## Calculated outward shift of the neighbours, defect formation energy and maximum shift of a host atom for point defects in crystals that contain gallium

Below are 7 point defects in crystals that contain gallium. We calculated their outward shift of the neighbours, defect formation energy and maximum shift of a host atom with PET-MAD-S 1.6, using UPET.

<table>
<tr><th>crystal</th><th>crystal structure</th><th>defect</th><th>mean outward shift of neighbours (Å)</th><th>defect formation energy (eV)</th><th>max. shift of a host atom (Å)</th></tr>
<tr><td>Al2Ga2AsN3</td><td>P3m1</td><td>Ga-on-Al antisite (4-fold site), cell of 32 atoms</td><td>0.05</td><td>1.77</td><td>0.052</td></tr>
<tr><td>Al2Ga2PN3</td><td>P3m1</td><td>Ga-on-Al antisite (next to 1 N), cell of 32 atoms</td><td>0.02</td><td>0.81</td><td>0.026</td></tr>
<tr><td>Ga2InSb2As</td><td>P3m1</td><td>As-on-Ga antisite (next to 4 Sb), cell of 24 atoms</td><td>0.09</td><td>1.53</td><td>0.101</td></tr>
<tr><td>Ga2InB2Sb5</td><td>R3m</td><td>Ga vacancy (site 2 of 2), cell of 29 atoms</td><td>-0.32</td><td>1.81</td><td>0.384</td></tr>
<tr><td>GaIn2Sb3</td><td>P3m1</td><td>In-on-Ga antisite, cell of 24 atoms</td><td>0.11</td><td>-0.10</td><td>0.140</td></tr>
<tr><td>BaGa6Ir</td><td>P4/mmm</td><td>Ga vacancy (next to 5 Ga), cell of 31 atoms</td><td>0.12</td><td>0.95</td><td>0.153</td></tr>
<tr><td>Ga5InAs6</td><td>P31m</td><td>Ga vacancy (site 2 of 2), cell of 35 atoms</td><td>-0.21</td><td>3.50</td><td>0.240</td></tr>
</table>

Of all crystals in the table, the Ga vacancy in BaGa6Ir has the largest outward shift of the neighbours (0.12 Å). The Ga vacancy in Ga2InB2Sb5 has the smallest outward shift of the neighbours (-0.32 Å). Compare the defect formation energy and outward shift of the neighbours columns. Mostly, where the defect formation energy is higher, the outward shift of the neighbours is smaller.

Compare the As-on-Ga antisite in Ga2InSb2As (defect formation energy 1.53 eV, outward shift of the neighbours 0.09 Å) with the Ga-on-Al antisite in Al2Ga2PN3 (defect formation energy 0.81 eV, outward shift of the neighbours 0.02 Å). The As-on-Ga antisite in Ga2InSb2As has the higher defect formation energy, yet the larger outward shift of the neighbours. The mean outward shift of the neighbours is -0.08 Å for the 4 crystals that contain indium. It is 0.06 Å for the remaining crystals.

We treat neutral defects only. The energies assume exchange of atoms with the pure elements.